This screening covered 17 point defects in crystals that contain germanium. Their defect formation energy, maximum shift of a host atom and outward shift of the neighbours were computed with PBEsol in GPAW and are collected in the table.

| crystal | crystal structure | defect | defect formation energy (eV) | max. shift of a host atom (Å) | mean outward shift of neighbours (Å) |
|---|---|---|---|---|---|
| Si5GeN8 | Pm | N vacancy (site 2 of 8), cell of 27 atoms | 5.2 | 0.212 | -0.09 |
| SiGe | Cm | Ge vacancy (site 3 of 4), cell of 31 atoms | 2.9 | 2.157 | -0.63 |
| GeSnSe4 | I-4 | Sn vacancy, +0.8% biaxial strain in the (001) plane, cell of 29 atoms | 2.5 | 1.623 | -0.54 |
| WGe2 | I4/mmm | W-on-Ge antisite, cell of 27 atoms | 2.4 | 0.085 | -0.02 |
| ScTaGe2Te2 | P4mm | Te vacancy (5-fold site), cell of 23 atoms | 2.3 | 0.095 | 0.01 |
| GeO2 | Pnnm | O vacancy, −1% biaxial strain in the (100) plane, cell of 23 atoms | 2.0 | 0.125 | -0.06 |
| SiGe2Sn | Pm | Ge vacancy (site 6 of 6), cell of 23 atoms | 1.5 | 0.556 | -0.35 |
| Ge3TeSeS | P3m1 | Ge-on-S antisite, cell of 24 atoms | 1.3 | 0.084 | -0.04 |
| GeSb2Te3S | – | Sb-on-S antisite, sheet, cell of 28 atoms | 1.1 | 0.282 | 0.11 |
| Si3Ge2C | P3m1 | C-on-Ge antisite (site 2 of 2), cell of 24 atoms | 0.4 | 0.329 | -0.32 |
| Si3Ge3Sn2 | P3m1 | Si-on-Ge antisite (next to 4 Sn), cell of 32 atoms | 0.1 | 0.041 | -0.03 |
| Si4Ge7Sn | P3m1 | Si-on-Ge antisite (site 4 of 7), cell of 48 atoms | 0.0 | 0.046 | -0.04 |
| Si5Ge3 | Cmm2 | Si-on-Ge antisite (next to 1 Ge and 3 Si), cell of 32 atoms | -0.1 | 0.039 | -0.04 |
| Si2Ge3Sn | I-4m2 | Ge-on-Si antisite, cell of 30 atoms | -0.1 | 0.047 | 0.04 |
| Si2GeC | P3m1 | Si-on-Ge antisite (site 1 of 2), cell of 32 atoms | -0.3 | 0.073 | -0.04 |
| GeSn2C | R3m | Ge vacancy, cell of 27 atoms | -0.6 | 0.450 | -0.37 |
| Ge2SiN4 | P2_1/m | Si-on-Ge antisite (site 2 of 2), cell of 28 atoms | -2.3 | 0.090 | -0.08 |

In this set, a larger maximum shift of a host atom generally comes with a smaller outward shift of the neighbours, although the relation is not strict. Compare the Sb-on-S antisite in GeSb2Te3S and the Si-on-Ge antisite in Si4Ge7Sn. The maximum shift of a host atom of the Sb-on-S antisite in GeSb2Te3S (0.282 Å) is larger than that of the Si-on-Ge antisite in Si4Ge7Sn (0.046 Å), but the outward shift of the neighbours of the Sb-on-S antisite in GeSb2Te3S (0.11 Å) is larger than that of the Si-on-Ge antisite in Si4Ge7Sn (-0.04 Å). The Te vacancy in ScTaGe2Te2 and the Si-on-Ge antisite in Si5Ge3 also go against the tendency: the Te vacancy in ScTaGe2Te2 has the larger maximum shift of a host atom (0.095 Å against 0.039 Å), yet its outward shift of the neighbours is larger than that of the Si-on-Ge antisite in Si5Ge3 (0.01 Å against -0.04 Å).